Maximum shift of a host atom, maximum atomic spin moment and gap between filled and empty levels of point defects in crystals that contain nitrogen

For 7 point defects in crystals that contain nitrogen we calculated the maximum shift of a host atom, maximum atomic spin moment and gap between filled and empty levels with HSE06, using the unnamed code, and the results are collected in the table below.

```json
[
  {"crystal": "SrN6", "crystal structure": "Fddd", "defect": "N vacancy (3-fold site), cell of 55 atoms", "max. shift of a host atom (Å)": 0.847, "max. spin moment of an atom (μB)": 0.21, "gap between filled and empty levels (eV)": 1.4},
  {"crystal": "SiGe4SnN8", "crystal structure": "I-4", "defect": "Ge vacancy, cell of 27 atoms", "max. shift of a host atom (Å)": 0.231, "max. spin moment of an atom (μB)": 0.66, "gap between filled and empty levels (eV)": 1.5},
  {"crystal": "Y2CN2O2", "crystal structure": "P6_3/mmc", "defect": "C vacancy, cell of 41 atoms", "max. shift of a host atom (Å)": 0.586, "max. spin moment of an atom (μB)": 0.40, "gap between filled and empty levels (eV)": 2.3},
  {"crystal": "HC2N3", "crystal structure": "Cmc2_1", "defect": "H vacancy, cell of 47 atoms", "max. shift of a host atom (Å)": 0.145, "max. spin moment of an atom (μB)": 0.51, "gap between filled and empty levels (eV)": 2.3},
  {"crystal": "ZnN6", "crystal structure": "C2", "defect": "N vacancy (site 6 of 8), cell of 41 atoms", "max. shift of a host atom (Å)": 1.215, "max. spin moment of an atom (μB)": 0.20, "gap between filled and empty levels (eV)": 2.5},
  {"crystal": "LiH3C3N3ClO3", "crystal structure": "R3m", "defect": "H vacancy, cell of 27 atoms", "max. shift of a host atom (Å)": 0.406, "max. spin moment of an atom (μB)": 0.46, "gap between filled and empty levels (eV)": 2.6},
  {"crystal": "PdN2O6", "crystal structure": "–", "defect": "N vacancy, sheet, cell of 35 atoms", "max. shift of a host atom (Å)": 1.183, "max. spin moment of an atom (μB)": 0.33, "gap between filled and empty levels (eV)": 3.1}
]
```

The largest maximum shift of a host atom in the table belongs to the N vacancy in ZnN6, at 1.215 Å, while the H vacancy in HC2N3 has the smallest, at 0.145 Å. On the whole, crystals with a larger maximum atomic spin moment tend to have a smaller maximum shift of a host atom, although the trend is not without exceptions.

The Ge vacancy in SiGe4SnN8 and the H vacancy in HC2N3 run against this tendency. Although the maximum atomic spin moment of the Ge vacancy in SiGe4SnN8 is larger, 0.66 μB as against 0.51 μB, its maximum shift of a host atom (0.231 Å) is larger than that of the H vacancy in HC2N3 (0.145 Å). Averaged over the 3 crystals that contain carbon, the maximum shift of a host atom is 0.379 Å, whereas the remaining crystals average 0.869 Å.